# Crystals of two elements compared by band gap and elastic constant C33

None of the numbers in this table were measured. They are the band gap and elastic constant C33 of 8 crystals of two elements, computed with PBE+rVV10L in VASP.

| crystal | structure | band gap (eV) | C33 (GPa) |
|---|---|---|---|
| TaCu | P4/mmm | 0.000 | 245 |
| CdSe | wurtzite | 0.509 | 76 |
| CdTe | wurtzite | 0.625 | 66 |
| MoSe2 | R3m | 0.905 | 32 |
| CdS | wurtzite | 1.073 | 89 |
| MgI2 | CdI2 type | 3.494 | 16 |
| MgBr2 | CdI2 type | 4.264 | 16 |
| MgCl2 | CdI2 type | 5.442 | 13 |

As a rule of thumb, the band gap runs against the elastic constant C33 here. A crystal whose elastic constant C33 is higher mostly has a band gap that is smaller. Compare CdS and CdTe: the elastic constant C33 is higher for CdS (89 GPa, against 66 GPa), while the band gap is larger (1.073 eV, against 0.625 eV).

Of the crystals in the table, 3 contain magnesium. Their mean elastic constant C33 is 15 GPa, against 102 GPa for the others. Of all the crystals in the table, TaCu has the highest elastic constant C33, at 245 GPa, and MgCl2 has the lowest, at 13 GPa.